### The ionisation energy, surface energy and minimum direct gap of films that contain nitrogen

The ionisation energy, surface energy and minimum direct gap of 6 films that contain nitrogen were computed with PBE. VASP was used for all runs, and the table shows the results.

| crystal | crystal structure | film | ionisation energy (eV) | surface energy (J/m²) | minimum direct gap (eV) |
|---|---|---|---|---|---|
| AlN(11-20) | wurtzite | 4.7 Å | 5.4 | 2.3 | 2.0 |
| Lu2Si3N4O3(100) | P-42_1m | 11.4 Å | 4.7 | 2.4 | 1.4 |
| YAl3N4(100) | C2/m | 14.8 Å | 3.7 | 1.9 | 1.2 |
| GaInN2(100) | Pmn2_1 | 5.1 Å | 5.3 | 1.4 | 0.5 |
| YSc2In2N5(110) | I4mm | 9.4 Å | 3.8 | 0.8 | 0.4 |
| B2AsN(010) | C2/m | 6.5 Å | 5.0 | 0.3 | 0.3 |

In general, a larger minimum direct gap goes with a higher surface energy. AlN(11-20) and Lu2Si3N4O3(100) go against this. AlN(11-20) has a larger minimum direct gap (2.0 eV against 1.4 eV), yet its surface energy is lower (2.3 J/m² against 2.4 J/m²). The minimum direct gap ranges from 0.3 eV for B2AsN(010) to 2.0 eV for AlN(11-20).